The effective hole mass, minimum direct gap and effective electron mass of selected crystals of space group P-6m2, as calculated

This data set lists the effective hole mass, minimum direct gap and effective electron mass of 8 crystals of space group P-6m2, all calculated with r2SCAN in VASP.

```
crystal,hole mass (mₑ),minimum direct gap (eV),electron mass (mₑ)
Mg2ZnO3,1.868,2.979,0.33
Ca5ZnO6,3.552,2.978,0.49
CaZnO2,1.147,1.696,0.24
KMgScH6,0.699,1.678,0.69
Pb4Se3S,0.276,1.465,0.28
Y2MgTe4,0.743,1.360,0.97
KPb2PCl2,0.617,0.808,0.57
RbPb2AsBr2,0.453,0.409,0.18
```

The minimum direct gap is largest for Mg2ZnO3, with 2.979 eV, and smallest for RbPb2AsBr2, with 0.409 eV. The effective hole masses and minimum direct gaps in the table broadly rise together, so that a crystal with a larger effective hole mass usually also has a larger minimum direct gap. One departure from this trend is KPb2PCl2: its effective hole mass of 0.617 mₑ is larger than that of Pb4Se3S (0.276 mₑ), yet its minimum direct gap, 0.808 eV, is smaller than the 1.465 eV of Pb4Se3S. Splitting the table into the 3 crystals that contain oxygen and all others gives mean minimum direct gaps of 2.551 eV and 1.144 eV, respectively.